We ran PBEsol calculations in GPAW for 9 crystals that contain bismuth. The table shows the resulting Fermi velocity and density of states near the Fermi level. Unlike the other columns, the mean atomic mass follows directly from the formula.

| crystal | mean atomic mass (u) | mean Fermi velocity (×10⁵ m/s) | DOS within 0.2 eV of the Fermi level (states/eV per atom) |
|---|---|---|---|
| PbBi (WC type) | 208.1 | 11.6 | 0.547 |
| ZnPbBi2 (P4/mmm) | 172.6 | 10.0 | 0.506 |
| BiSb (zinc blende) | 165.4 | 5.8 | 0.505 |
| AgBi (rock salt) | 158.4 | 11.7 | 0.484 |
| InBi (Immm) | 161.9 | 11.6 | 0.441 |
| Hg2BiI (P3m1) | 184.3 | 6.3 | 0.419 |
| Mg3Bi (Cu3Au type) | 70.5 | 10.3 | 0.374 |
| SiPbBi2 (P3m1) | 163.3 | 6.9 | 0.276 |
| AlBiAsP (P3m1) | 85.5 | 4.6 | 0.152 |

The density of states near the Fermi level and the mean atomic mass mostly go together: a higher density of states near the Fermi level usually means a higher mean atomic mass. BiSb and Hg2BiI break the trend. With 0.505 states/eV per atom, the density of states near the Fermi level of BiSb is higher than the 0.419 states/eV per atom of Hg2BiI. The mean atomic mass of BiSb is lower, though: 165.4 u against 184.3 u. This also happens for AgBi and SiPbBi2. AgBi has the higher density of states near the Fermi level, 0.484 states/eV per atom compared with 0.276 states/eV per atom. Still, the mean atomic mass of AgBi is lower, 158.4 u compared with 163.3 u. The highest density of states near the Fermi level is found for PbBi (0.547 states/eV per atom), the lowest density of states near the Fermi level for AlBiAsP (0.152 states/eV per atom).